### Table of phonon-limited hole mobility at 300 K and elastic constant C11 for crystals that contain hydrogen

The phonon-limited hole mobility at 300 K and elastic constant C11 of 7 crystals that contain hydrogen were calculated with PBEsol, using Quantum ESPRESSO 7.5, and are collected in the table. For the mobility, the bands were fitted to HSE06 in VASP, and the electron–phonon couplings come from a GGA in Quantum ESPRESSO.

```
crystal,structure,hole mobility at 300 K (cm²/(V s)),C11 (GPa)
SrGaGeH,P3m1,359,143
SrAlGeH,P3m1,230,144
YHSe,P-6m2,428,183
BaAlSiH,P3m1,105,136
KMgH3,cubic perovskite,198,74
CaAlSiH,P3m1,360,158
CaGaSiH,P3m1,414,164
```

Of all the entries, YHSe has the highest phonon-limited hole mobility at 300 K, at 428 cm²/(V s). The lowest is that of BaAlSiH, at 105 cm²/(V s). The phonon-limited hole mobility at 300 K and the elastic constant C11 tend to rise together.

SrGaGeH and SrAlGeH go against this: SrGaGeH has the higher phonon-limited hole mobility at 300 K (359 cm²/(V s) against 230 cm²/(V s)), yet its elastic constant C11 is lower (143 GPa against 144 GPa). Splitting the table, the 3 crystals that contain aluminium average 232 cm²/(V s) in phonon-limited hole mobility at 300 K, while the others average 350 cm²/(V s).